Listed below are the surface energy and mean nearest-neighbour distance of 12 films that contain ruthenium, as calculated with PET-OMAD-S using UPET.

| crystal | crystal structure | film | surface energy (J/m²) | mean nearest-neighbour distance (Å) |
|---|---|---|---|---|
| CuRu(10-10) | R-3m | 3.8 Å | 2.40 | 2.477 |
| RuSi(110) | CsCl type | 10.3 Å | 1.78 | 2.465 |
| LaRuSi3(100) | I4mm | 4.3 Å | 1.25 | 2.503 |
| IrRu3(100) | Imm2 | 8.1 Å | 3.64 | 2.574 |
| HfRu(110) | CsCl type | 9.1 Å | 2.33 | 2.702 |
| Ti5Ru4W(110) | P4/mmm | 8.6 Å | 2.61 | 2.575 |
| RuO2(100) | rutile | 6.7 Å | 1.73 | 1.904 |
| TiRu2Sn(110) | Heusler | 6.6 Å | 2.19 | 2.603 |
| TiNbRu2(110) | Heusler | 4.4 Å | 2.11 | 2.541 |
| RuSbS(001) | P2_1/c | 5.7 Å | 0.97 | 2.380 |
| Al4CuRu(100) | I422 | 9.0 Å | 1.82 | 2.491 |
| PdRuSi2(001) | P2_1 | 14.2 Å | 1.89 | 2.415 |

- In general, a larger mean nearest-neighbour distance is accompanied by a higher surface energy.
- One deviation from the trend is found when LaRuSi3(100) is compared with PdRuSi2(001): with a larger mean nearest-neighbour distance (2.503 Å against 2.415 Å), LaRuSi3(100) nevertheless has a surface energy that is lower (1.25 J/m² against 1.89 J/m²).
- For CuRu(10-10) and LaRuSi3(100), nearly identical mean nearest-neighbour distances (2.477 Å vs 2.503 Å) are accompanied by distinctly different surface energies (2.40 J/m² vs 1.25 J/m²).